We calculate the lattice parameter a and formation energy of 7 crystals of space group P3m1 that contain selenium with rev-vdW-DF2, using VASP 6.6.1, and collect the values in the table below. The column for mean atomic mass comes from the formula alone and not from the calculations.

| crystal | a (Å) | formation energy (eV/atom) | mean atomic mass (u) |
|---|---|---|---|
| Ga2In2TeSe3 | 3.999 | -0.4346 | 91.7 |
| ZrSn3Te3Se5 | 3.910 | -0.4783 | 102.1 |
| Hf5Te4Se6 | 3.799 | -1.1277 | 125.1 |
| TiSn3Se5S3 | 3.729 | -0.5885 | 74.6 |
| HfWSnSe6 | 3.665 | -0.5880 | 106.1 |
| Mo4Te5SeS2 | 3.410 | -0.4534 | 97.1 |
| Mo2TeSe3 | 3.360 | -0.5562 | 92.7 |

The lattice parameter a ranges from 3.360 Å for Mo2TeSe3 to 3.999 Å for Ga2In2TeSe3. The table shows no clear relation between the lattice parameter a and the formation energy.